**Crystals of space group P3m1: volume per atom and elastic constant C13**

The following table gives calculated values of volume per atom and elastic constant C13 for 8 crystals of space group P3m1. All calculations used PBEsol and were run in VASP.

| crystal | volume per atom (Å³) | C13 (GPa) |
|---|---|---|
| ZnHgSeS | 23.8 | 43.1 |
| Sc3Ga2InN6 | 13.4 | 104.9 |
| Ag2PbAsI | 26.7 | 29.1 |
| AlGaB2N4 | 8.4 | 110.6 |
| CaGaSiH | 16.5 | 24.1 |
| AgGaS2 | 18.3 | 58.5 |
| GaB2As3 | 16.4 | 47.9 |
| Mg2Zn2TeS3 | 23.0 | 38.6 |

As a rule, though not without exception, a crystal with a higher elastic constant C13 has a smaller volume per atom. Compare ZnHgSeS and CaGaSiH: the elastic constant C13 is 43.1 GPa for ZnHgSeS and 24.1 GPa for CaGaSiH, so ZnHgSeS has the higher elastic constant C13. Its volume per atom, however, is larger: 23.8 Å³ against 16.5 Å³.